Table of volume per atom, band gap on the k-point mesh and lattice parameter c for crystals of space group P4_122

The volume per atom, band gap on the k-point mesh and lattice parameter c given here for 18 crystals of space group P4_122 came from PBE+U calculations run in VASP 6.6.1. Zero stands for any gap under 0.1 eV.

```
crystal   volume per atom (Å³)  gap on the k-point mesh (eV)  c (Å)
TiZnCoO4                  11.1                          1.76   8.46
MgNbCoO4                  11.6                          0.12   8.67
MgHfNiO4                  11.8                          3.87   8.70
NbFeAgO4                  13.2                          2.00   8.54
NbCoCuO4                  12.8                          0.60   9.08
Ni2SeO4                   11.6                          1.70   8.46
TiMnZnO4                  11.6                          1.23   8.58
VZnCuO4                   10.9                          0.00   8.53
LiNiAgF4                  13.2                          2.11   8.99
HfMn2O4                   13.0                          2.25   8.95
TiZnFeO4                  11.5                          1.88   8.39
NbMnAgO4                  13.6                          1.84   8.72
CoCu2F4                   14.1                          0.55   8.58
LiCoOsO4                  11.0                          0.00   8.48
MnTl2F4                   20.7                          2.96   9.74
MnCu2F4                   15.1                          0.48   8.85
LiVZnO4                   10.5                          2.03   8.26
NaLiNiF4                  12.3                          5.49   8.78
```

A larger volume per atom tended to go with a larger lattice parameter c in this table. CoCu2F4 and NbCoCuO4 did not fit this. The volume per atom of CoCu2F4 was larger (14.1 Å³ against 12.8 Å³), but its lattice parameter c, 8.58 Å, was smaller than the 9.08 Å of NbCoCuO4. Of all entries, MnTl2F4 had the largest lattice parameter c, at 9.74 Å, and LiVZnO4 the smallest, at 8.26 Å. Averaged over the 5 crystals that contain fluorine, the lattice parameter c was 8.99 Å. For the remaining crystals the mean was 8.60 Å.